**Table of maximum shift of a host atom and defect formation energy: point defects in crystals that contain carbon**

The table gives maximum shift of a host atom and defect formation energy for 12 point defects in crystals that contain carbon, calculated with PET-OMat-S in UPET.

| crystal | crystal structure | defect | max. shift of a host atom (Å) | defect formation energy (eV) |
|---|---|---|---|---|
| HfTaC2 | R-3m | Ta-on-Hf antisite, cell of 28 atoms | 0.03 | 0.924 |
| TiTaC2 | R-3m | Ti vacancy, cell of 27 atoms | 0.07 | 5.833 |
| SiGe2C | P3m1 | Si-on-Ge antisite (next to 3 C and 1 Si), cell of 36 atoms | 0.10 | −0.381 |
| ZrTa3C4 | Pm-3m | C vacancy (next to 6 Ta), cell of 31 atoms | 0.10 | 0.372 |
| HfWC | P3m1 | W vacancy, cell of 26 atoms | 0.11 | 3.685 |
| ZrHfCN | R3m | Zr vacancy, cell of 27 atoms | 0.12 | 4.990 |
| Si3Ge3SnC | Pmm2 | Si-on-Sn antisite, cell of 32 atoms | 0.19 | −0.524 |
| MoSi4C5 | P3m1 | Si interstitial, cell of 41 atoms | 0.25 | 1.747 |
| Si6GeC5 | Cm | Si-on-C antisite (site 5 of 5), cell of 24 atoms | 0.25 | 2.997 |
| Si3GePb3C5 | P3m1 | Ge-on-Pb antisite (site 2 of 3), cell of 36 atoms | 0.30 | −2.268 |
| Si3GeSn2C4 | R3m | Ge-on-C antisite (site 3 of 4), cell of 30 atoms | 0.31 | 0.063 |
| Si4GeC5 | I-4m2 | C interstitial, cell of 51 atoms | 0.62 | 5.357 |

In this set, the defect formation energy does not follow the maximum shift of a host atom in any clear way. Each defect is neutral, and its energy assumes that atoms come from or go to the pure elements.